Using MACE-MPA-0+D3(BJ) calculations run in MACE 0.3.16, the volume per atom and density were determined for 7 crystals of three elements. The results are shown below. The mean atomic mass given in the table is not a calculated result but follows directly from the chemical formula.

| crystal | mean atomic mass (u) | volume per atom (Å³) | density (g/cm³) |
|---|---|---|---|
| Ca3H2I4 (I4/mmm) | 70 | 37.4 | 3.10 |
| KLiTe (P4/nmm) | 58 | 27.9 | 3.45 |
| AlInSe2 (Cm) | 75 | 27.6 | 4.51 |
| Ga5Sb2As3 (R3m) | 82 | 25.1 | 5.40 |
| Cu8SeO3 (F-43m) | 53 | 15.0 | 5.88 |
| ZrSnO4 (I4_1md) | 46 | 12.9 | 5.89 |
| ZrPtSn (half-Heusler) | 135 | 21.3 | 10.52 |

The density and the volume per atom broadly move in opposite directions. Where the density is higher, the volume per atom is usually smaller. A counterexample is provided by ZrPtSn, whose density of 10.52 g/cm³ is higher than the 5.88 g/cm³ of Cu8SeO3, while its volume per atom of 21.3 Å³ is larger than that of Cu8SeO3, which is 15.0 Å³. ZrPtSn is denser than Cu8SeO3 even though its volume per atom is larger. The reason is that its atoms are heavier on average, 135 u against 53 u. Since density is the mean atomic mass divided by the volume per atom, the heavier atoms more than make up for the extra room. The volume per atom ranges from 12.9 Å³ for ZrSnO4 to 37.4 Å³ for Ca3H2I4.